### Calculated density, formation energy and volume per atom of crystals that contain mercury

This table summarizes density, formation energy and volume per atom of 6 crystals that contain mercury, as computed at the PBE level with VASP 6.6.1.

```
crystal,structure,density (g/cm³),formation energy (eV/atom),volume per atom (Å³)
Mn4HgO8,C2/m,3.77,-1.53,18.601
ZnHg2S3,C2,6.15,-0.29,25.322
Hg4TeSe2S,P3m1,7.42,-0.15,31.345
Hg2SbBr,P3m1,7.65,-0.11,32.729
HgSiO3,R32,8.32,-1.36,11.048
Cd3HgO4,Pm-3m,8.90,-0.79,14.030
```

Crystals with a larger volume per atom tend to have a higher formation energy as well. This does not hold for Mn4HgO8 and HgSiO3: Mn4HgO8 has the larger volume per atom (18.601 Å³ against 11.048 Å³), but its formation energy is lower (−1.53 eV/atom against −1.36 eV/atom).